Volume per atom and minimum direct gap of crystals that contain zirconium

The volume per atom and minimum direct gap shown here were calculated for 10 crystals that contain zirconium with the unnamed code at the PBEsol level. Mean atomic mass follows from the formula alone and is not a result of the calculations.

\begin{tabular}{lrrr}
\hline
crystal & volume per atom (Å³) & minimum direct gap (eV) & mean atomic mass (u) \\
\hline
CaZrS3 (Pnma) & 20.9 & 0.42 & 45.50 \\
Zr2HfTiS8 (I-42m) & 19.8 & 0.65 & 55.44 \\
BaZrSeO2 (P4/mmm) & 19.3 & 1.95 & 67.90 \\
Ba3ZrTi2O9 (P4/mmm) & 13.3 & 1.95 & 49.53 \\
ZrHfSi2O8 (C2/m) & 13.1 & 2.61 & 37.82 \\
Y2Zr2O7 (Fd-3m) & 12.9 & 2.77 & 42.93 \\
MgZrO3 (Imma) & 11.8 & 3.16 & 32.71 \\
BaSrZrHfO6 (P4/nmm) & 14.2 & 3.36 & 59.07 \\
Zr4HfO10 (Immm) & 10.8 & 3.48 & 46.89 \\
Li4ZrCO6 (C2) & 10.8 & 4.32 & 18.92 \\
\hline
\end{tabular}

A larger minimum direct gap tends to come with a smaller volume per atom. Compare BaSrZrHfO6 and ZrHfSi2O8. With 3.36 eV, the minimum direct gap of BaSrZrHfO6 is larger than the 2.61 eV of ZrHfSi2O8, yet its volume per atom, 14.2 Å³, is larger than 13.1 Å³.